# Densities of states near the Fermi level of crystals of three elements from calculation

Calculations with rev-vdW-DF2 in VASP 6.6.1 supplied the densities of states near the Fermi level shown here for 17 crystals of three elements. Before the calculations, each structure was relaxed with PBEsol. Only the formula is needed for the mean atomic mass, so it is not a result of the calculations.

```
crystal       structure  mean atomic mass (u)  DOS within 0.2 eV of the Fermi level (states/eV per atom)
Al3CoNi2          P-3m1                  42.9                                                      0.636
Al2CoCu          P4/mmm                  44.1                                                      0.475
Zn3SnO4          P4/mmm                  47.4                                                      0.093
Mn3NiN           P4/mmm                  47.5                                                      0.903
TiAl6W             C2/m                  49.2                                                      0.233
Co5Si3Ge2        P4/mmm                  52.4                                                      0.661
TiPdSi2          P2_1/m                  52.6                                                      0.334
Al6WMo             C2/m                  55.2                                                      0.606
Al3CoRu2           Cmmm                  57.0                                                      0.732
CoPtSi4            R-3m                  61.1                                                      0.186
NbW2Si6            Fmmm                  69.9                                                      0.275
Co5CuSn2           Pmm2                  74.5                                                      1.456
Zr6FeTe2          P-62m                  95.4                                                      0.849
HfTa2C3          I4/mmm                  96.1                                                      0.287
ScAuGe           P6_3mc                 104.9                                                      0.303
InAuSn2           P-3m1                 137.3                                                      0.357
YAuPb      half-Heusler                 164.4                                                      0.084
```

Among all entries, Co5CuSn2 shows the highest density of states near the Fermi level (1.456 states/eV per atom) and YAuPb the lowest (0.084 states/eV per atom). Comparing mean atomic mass with density of states near the Fermi level across the entries reveals no clear pattern. For Zr6FeTe2 and HfTa2C3, the mean atomic mass hardly differs (95.4 u against 96.1 u), while the density of states near the Fermi level does (0.849 states/eV per atom against 0.287 states/eV per atom).